The table below lists the density of states near the Fermi level and work function of 6 films with (100) faces that contain carbon, all calculated with LDA in CP2K 2026.2. Keep in mind that a different method, r2SCAN, was used to relax the crystal structures before these calculations were done.

```
crystal       crystal structure   film  DOS within 0.2 eV of the Fermi level (states/eV per atom)  work function (eV)
YC2(100)                 I4/mmm  7.2 Å                                                      0.355                 3.7
Ti3CN2(100)                C2/m  9.0 Å                                                      0.427                 3.9
Sc3CoC4(100)               Immm  8.5 Å                                                      0.618                 4.0
YNi2B2C(100)             I4/mmm  5.3 Å                                                      0.515                 4.3
TiMoC(100)                I-4m2  6.3 Å                                                      0.786                 4.3
Mo2SiC(100)              Pmn2_1  8.9 Å                                                      0.762                 4.8
```

At one end of the range is TiMoC(100), whose density of states near the Fermi level is highest in the table at 0.786 states/eV per atom, and at the other end is YC2(100), whose density of states near the Fermi level is lowest, at 0.355 states/eV per atom. As a rule, though not without exceptions, the crystals whose density of states near the Fermi level is higher also have a larger work function. Sc3CoC4(100) and YNi2B2C(100) are an example that does not fit. Although the density of states near the Fermi level of Sc3CoC4(100) is higher (0.618 states/eV per atom, versus 0.515 states/eV per atom for YNi2B2C(100)), its work function is smaller (4.0 eV, versus 4.3 eV).